Calculated bulk modulus, volume per atom and minimum optical phonon frequency of crystals of three elements

The table below summarises the bulk modulus, volume per atom and minimum optical phonon frequency of 11 crystals of three elements. All values were obtained from PBE+D3(BJ) calculations performed in CP2K 2026.2.

\begin{tabular}{lrrr}
\hline
crystal & bulk modulus (GPa) & volume per atom (Å³) & min. optical phonon at Γ (cm⁻¹) \\
\hline
GaCuBr4 (P2/m) & 24 & 24.934 & -131.89 \\
Au2IBr (Amm2) & 25 & 28.173 & 45.77 \\
In2SbAs (P-4m2) & 47 & 31.932 & 37.65 \\
BiSbSe3 (R3m) & 41 & 27.363 & 52.16 \\
AlInBi2 (P-4m2) & 39 & 35.477 & 27.90 \\
Au2ICl (Amm2) & 25 & 26.817 & 56.15 \\
BiSbSe3 (C2/m) & 42 & 27.425 & 45.34 \\
Cd2PCl (R3m) & 34 & 27.873 & 30.99 \\
GaAlN2 (P-4m2) & 188 & 11.002 & 251.04 \\
Al2SeS (R3m) & 36 & 22.774 & 74.32 \\
AgAsS2 (R-3m) & 82 & 18.491 & 78.17 \\
\hline
\end{tabular}

GaAlN2 shows the highest minimum optical phonon frequency of the set (251.04 cm⁻¹). At the other end lies GaCuBr4, with -131.89 cm⁻¹. The volume per atom and the minimum optical phonon frequency broadly move in opposite directions: where the former is larger, the latter is usually lower.

Comparing Au2IBr with GaCuBr4 illustrates a departure from the trend. With a volume per atom of 28.173 Å³ against 24.934 Å³, Au2IBr might be expected to follow the pattern, yet its minimum optical phonon frequency of 45.77 cm⁻¹ is higher than the -131.89 cm⁻¹ found for GaCuBr4. The mean minimum optical phonon frequency is 117.75 cm⁻¹ for the 3 crystals that contain aluminium and 26.79 cm⁻¹ for all others.

Where a phonon frequency in the table is negative, it is to be read as imaginary. An imaginary frequency implies that this form of the structure is not stable.